## Crystals of 5 elements: calculated effective hole mass, effective electron mass and minimum direct gap

What follows is a table of 7 crystals of 5 elements with their effective hole mass, effective electron mass and minimum direct gap. None of the values is measured. All were calculated at the PBEsol level using SIESTA 5.4.2. Before these calculations, the structures had been relaxed with a different method, PBE.

| crystal | structure | hole mass (mₑ) | electron mass (mₑ) | minimum direct gap (eV) |
|---|---|---|---|---|
| Sr2Bi2BrClO4 | Amm2 | 2.829 | 0.623 | 3.31 |
| SrLiLaHf3O9 | P3m1 | 1.562 | 1.380 | 3.48 |
| SrLiLaZr3O9 | P3m1 | 1.562 | 1.058 | 3.32 |
| YScAl2Ga4N8 | I-4m2 | 1.481 | 0.229 | 2.20 |
| SrLiLaSn3O9 | P3m1 | 1.448 | 0.177 | 0.69 |
| SrLiLaTi3O9 | P3m1 | 1.402 | 0.908 | 2.26 |
| YSc2Al2GaN6 | C2 | 0.702 | 0.400 | 1.74 |

On the whole, crystals with a larger minimum direct gap also have a larger effective hole mass, though the pattern is not without exceptions. SrLiLaHf3O9 does not fit this tendency: its minimum direct gap is larger than that of Sr2Bi2BrClO4 (3.48 eV against 3.31 eV), yet its effective hole mass is smaller (1.562 mₑ against 2.829 mₑ). A close match in minimum direct gap does not guarantee one in effective hole mass. Sr2Bi2BrClO4 and SrLiLaZr3O9, at 3.31 eV and 3.32 eV, have effective hole masses of 2.829 mₑ and 1.562 mₑ.

A calculation of this kind does not establish that each crystal can be made, and some of these are known only on paper.